## Results for crystals of space group Amm2: effective hole mass and band gap

Listed here are effective hole mass and band gap for 6 crystals of space group Amm2. The values were obtained from calculations with PBE in SIESTA. The crystal structures had been relaxed beforehand with PBEsol. The mean atomic mass is not a calculated result. It follows directly from the chemical formula.

```
crystal     hole mass (mₑ)  band gap (eV)  mean atomic mass (u)
K2TiMoO6             1.802           0.55                  31.8
BaSn2PbO6            1.415           0.85                  67.8
MgZn2CdSe4           0.368           1.51                  72.9
ZrGe2SnO6            1.237           1.53                  45.1
TaPb2BiO6            0.579           1.56                  90.0
Ga3AlN4              0.445           2.39                  36.5
```

At the top of the range in band gap stands Ga3AlN4 with 2.39 eV. At the bottom stands K2TiMoO6 with 0.55 eV. In general, the band gap is smaller where the effective hole mass is larger. Not all crystals follow this pattern. For TaPb2BiO6, the effective hole mass is 0.579 mₑ and thus larger than the 0.368 mₑ of MgZn2CdSe4, while the band gap of TaPb2BiO6 (1.56 eV) is larger than that of MgZn2CdSe4 (1.51 eV).